### Effective hole mass, band gap and volume per atom across crystals that contain cadmium

We calculated the effective hole mass, band gap and volume per atom of 8 crystals that contain cadmium. The method was revPBE+D3(BJ), and the runs were done in CP2K 2026.2.

```
crystal,structure,hole mass (mₑ),band gap (eV),volume per atom (Å³)
Mg3CdF8,C2/m,3.9,5.175,12.62
Cd5TeSe4,I-4m2,0.2,0.584,29.60
Zn2Cd3SeS4,R3m,0.4,0.718,23.17
ZnCdTe2,R3m,0.2,0.838,30.92
Zn3CdF8,C2/m,2.2,3.179,13.03
CdPbTeSe,P3m1,0.4,0.632,35.59
MgZnCd2Te4,I-4,0.2,1.343,32.20
Zn5CdSeS5,P3m1,0.4,1.415,20.61
```

In the table, CdPbTeSe has the largest volume per atom. That value is 35.59 Å³. At the other end sits Mg3CdF8, with 12.62 Å³. Now compare the volume per atom with the effective hole mass. Crystals whose volume per atom is larger mostly have a smaller effective hole mass. This is a tendency, not a strict rule.

Not every pair follows this. For CdPbTeSe, the volume per atom is 35.59 Å³, above the 29.60 Å³ of Cd5TeSe4. But the effective hole mass of CdPbTeSe is 0.4 mₑ, which is larger than the 0.2 mₑ of Cd5TeSe4. Now split the table. 4 crystals contain tellurium. Their mean volume per atom is 32.08 Å³. The others average 17.36 Å³.